## Table: transverse speed of sound, volume per atom and elastic constant C13 of crystals that contain iridium

For 10 crystals that contain iridium, the transverse speed of sound, volume per atom and elastic constant C13 were calculated with PET-MAD-S 1.6 using UPET 0.3.1. The results are tabulated below.

```
crystal,transverse speed of sound (km/s),volume per atom (Å³),C13 (GPa)
ScIrSb (P-62m),2.0,18.965,98.9
NbAl2Ir (P4/mmm),2.4,15.075,137.9
TiAlIrRu (P4mm),3.2,14.071,99.7
CdIrSi3 (I4mm),2.1,16.174,75.9
AlCuAgIr (P3m1),2.5,14.437,87.9
TiIr2W (P4/mmm),2.3,14.983,145.4
CuAgRhIr (P3m1),2.4,14.298,94.1
Cu2Ir (CdI2 type),2.5,12.672,105.8
AgIr2W (P4/mmm),2.2,15.389,155.3
AlIr2W (P4/mmm),2.9,14.243,163.7
```

The table showed a tendency for the transverse speed of sound to be lower in crystals whose volume per atom was larger. Against this tendency, the transverse speed of sound of AlIr2W (2.9 km/s) was higher than that of Cu2Ir (2.5 km/s), even though AlIr2W had the larger volume per atom (14.243 Å³ against 12.672 Å³). The mean volume per atom was 13.802 Å³ among the 3 crystals that contain copper and 15.557 Å³ among the rest. Similar volume per atom did not mean similar transverse speed of sound here. For CuAgRhIr and AlIr2W the volume per atom was 14.298 Å³ and 14.243 Å³, while the transverse speed of sound was 2.4 km/s and 2.9 km/s.